**Crystals that contain gallium: volume per atom, density and band gap**

For this report, 17 crystals that contain gallium were studied. Their volume per atom, density and band gap, as calculated with revPBE+D3(BJ) in CP2K, are shown in the table.

| crystal | structure | volume per atom (Å³) | density (g/cm³) | band gap (eV) |
|---|---|---|---|---|
| AlGaO3 | R3c | 9.17 | 5.2 | 3.832 |
| AlGaF6 | R-3 | 11.52 | 3.8 | 6.021 |
| GaInCu2O4 | P2/m | 12.59 | 6.2 | 0.259 |
| AlGa3As2N2 | Fmm2 | 16.24 | 5.3 | 0.000 |
| Al2GaAs2P | Imm2 | 21.45 | 3.9 | 1.567 |
| AlGa2InAsP3 | Pm | 21.74 | 4.3 | 1.049 |
| AlGa2InSe6 | R3 | 21.94 | 5.7 | 0.000 |
| LiGaSe2 | P-4m2 | 22.12 | 4.4 | 1.464 |
| LiGaSe2 | Ima2 | 22.14 | 4.4 | 0.464 |
| LaGa2 | P6/mmm | 23.10 | 6.7 | 0.000 |
| Ga3InAs4 | P-43m | 23.94 | 5.4 | 0.190 |
| GaIn3P4 | Amm2 | 23.99 | 4.7 | 0.658 |
| AlGaIn2Se6 | P-6m2 | 24.19 | 5.5 | 0.000 |
| Ga2SbAs | P-4m2 | 25.53 | 5.5 | 0.000 |
| Ga2In2SbAs2P | Pmm2 | 26.07 | 5.3 | 0.000 |
| Ga4Sb3P | P-43m | 26.11 | 5.4 | 0.000 |
| GaInSb2 | P-4m2 | 31.53 | 5.6 | 0.000 |

The largest volume per atom is found for GaInSb2 and the smallest for AlGaO3, with values of 31.53 Å³ and 9.17 Å³. In most cases, a crystal with a larger volume per atom has a smaller band gap. GaIn3P4 departs from this tendency: its volume per atom is larger than that of AlGa3As2N2 (23.99 Å³ against 16.24 Å³), yet its band gap is larger (0.658 eV against 0.000 eV). If the table is split, the 4 crystals that contain antimony give a mean volume per atom of 27.31 Å³, and the remaining crystals give 19.55 Å³.

The band gaps from revPBE+D3(BJ) are usually below the measured band gaps.